We calculated the minimum direct gap and maximum atomic spin moment of 12 crystals that contain manganese with r2SCAN+rVV10, using VASP. The table collects the results. Structure relaxation was done separately, with PBE. Mean atomic mass comes straight from the formula, not from the calculations.

| crystal | mean atomic mass (u) | minimum direct gap (eV) | max. spin moment of an atom (μB) |
|---|---|---|---|
| CsMnI3 (P6_3/mmc) | 113.71 | 2.8 | 4.45 |
| NaMn2InTe4 (I-42m) | 94.76 | 2.0 | 4.32 |
| Mn2BiCl (P-6m2) | 88.58 | 0.4 | 4.26 |
| BaMnSbF (P4/nmm) | 83.26 | 1.1 | 4.10 |
| NaMn2InSe4 (I-42m) | 70.45 | 2.1 | 4.33 |
| Mn2TeS (P-6m2) | 67.38 | 1.0 | 4.21 |
| HfMnO3 (R-3) | 56.29 | 3.4 | 4.53 |
| Mn2AsCl (P-6m2) | 55.06 | 1.3 | 4.19 |
| MnS (NiAs type) | 43.50 | 1.2 | 4.22 |
| ZrMnO3 (R-3) | 38.83 | 3.0 | 4.52 |
| MnGeO3 (R-3) | 35.11 | 1.8 | 4.51 |
| TiMnO3 (R-3) | 30.16 | 1.9 | 4.43 |

The minimum direct gap ranges from 0.4 eV for Mn2BiCl up to 3.4 eV for HfMnO3. Crystals with a larger minimum direct gap mostly have a larger maximum atomic spin moment too. Compare NaMn2InSe4 and MnGeO3. The minimum direct gap of NaMn2InSe4 is larger, 2.1 eV against 1.8 eV, but its maximum atomic spin moment is smaller: 4.33 μB against 4.51 μB.